The values in the table were obtained from PBE+U calculations in VASP and cover the band gap on the k-point mesh and formation energy of 10 crystals that contain thallium. Gaps under 0.1 eV are given as zero.

<table>
<tr><th>crystal</th><th>gap on the k-point mesh (eV)</th><th>formation energy (eV/atom)</th></tr>
<tr><td>CsTlCoO2 (Cccm)</td><td>0.0</td><td>−1.031</td></tr>
<tr><td>VTl4HgO5 (Cmcm)</td><td>0.7</td><td>−1.179</td></tr>
<tr><td>Mn4Tl2O9 (C2/m)</td><td>0.0</td><td>−1.587</td></tr>
<tr><td>Tl4NiF7 (F-43m)</td><td>0.0</td><td>−1.925</td></tr>
<tr><td>RbV2TlO6 (Pm)</td><td>2.4</td><td>−2.153</td></tr>
<tr><td>NaV2TlO6 (C2/c)</td><td>2.8</td><td>−2.212</td></tr>
<tr><td>NaTl2NiF6 (Fm-3m)</td><td>0.0</td><td>−2.242</td></tr>
<tr><td>CrTlSi2O6 (C222)</td><td>1.4</td><td>−2.384</td></tr>
<tr><td>TlFeSi3O8 (P-1)</td><td>3.2</td><td>−2.723</td></tr>
<tr><td>KVTl2F6 (P-1)</td><td>2.5</td><td>−2.766</td></tr>
</table>

Across the table, the formation energy was generally lower for crystals whose band gap on the k-point mesh was larger. VTl4HgO5 did not follow this tendency. Its band gap on the k-point mesh was larger than that of NaTl2NiF6 (0.7 eV against 0.0 eV), yet its formation energy was higher, at −1.179 eV/atom against −2.242 eV/atom. Likewise, CrTlSi2O6 had a formation energy of −2.384 eV/atom while NaV2TlO6 had one of −2.212 eV/atom, which was higher, even though NaV2TlO6 had the larger band gap on the k-point mesh (2.8 eV against 1.4 eV). The formation energy ranged from −2.766 eV/atom for KVTl2F6 to −1.031 eV/atom for CsTlCoO2, so these two crystals had the lowest and the highest formation energy in the set.

The results did not tell us which of these crystals can actually be made, and some of them have so far existed only on paper.